For this screening we calculated the ionisation energy, electron affinity and minimum direct gap of 8 films with (010) faces that contain oxygen using PBE as implemented in SIESTA 5.4.2, and the results are collected in the table. The crystal structures were relaxed beforehand with PBEsol.

| crystal | crystal structure | film | ionisation energy (eV) | electron affinity (eV) | minimum direct gap (eV) |
|---|---|---|---|---|---|
| TaAlO4(010) | Pbcn | 11.3 Å | 7.0 | 3.68 | 3.34 |
| Li2TaNbO6(010) | Amm2 | 13.1 Å | 7.5 | 4.16 | 3.32 |
| Ga2SiGeO7(010) | Cm | 8.2 Å | 7.6 | 4.74 | 2.97 |
| BaSrZn2S2O2(010) | Amm2 | 9.6 Å | 4.2 | 1.97 | 2.27 |
| NbVO5(010) | Cm | 3.7 Å | 6.6 | 4.38 | 2.23 |
| ZrGeO4(010) | Cmmm | 6.7 Å | 7.4 | 5.57 | 1.81 |
| Zn3CdO4(010) | Cm | 5.0 Å | 5.8 | 4.33 | 1.51 |
| AlIn2Cu3O6(010) | C2/m | 14.2 Å | 4.1 | 3.66 | 0.43 |

At the top of the range, the electron affinity of ZrGeO4(010) is largest, at 5.57 eV. At the bottom sits BaSrZn2S2O2(010), with 1.97 eV. The ionisation energy and the electron affinity follow each other fairly well. A higher ionisation energy usually means a larger electron affinity. An exception to this trend shows up with TaAlO4(010) and Zn3CdO4(010). Although TaAlO4(010) has the higher ionisation energy of the two (7.0 eV against 5.8 eV), its electron affinity is smaller, at 3.68 eV against 4.33 eV.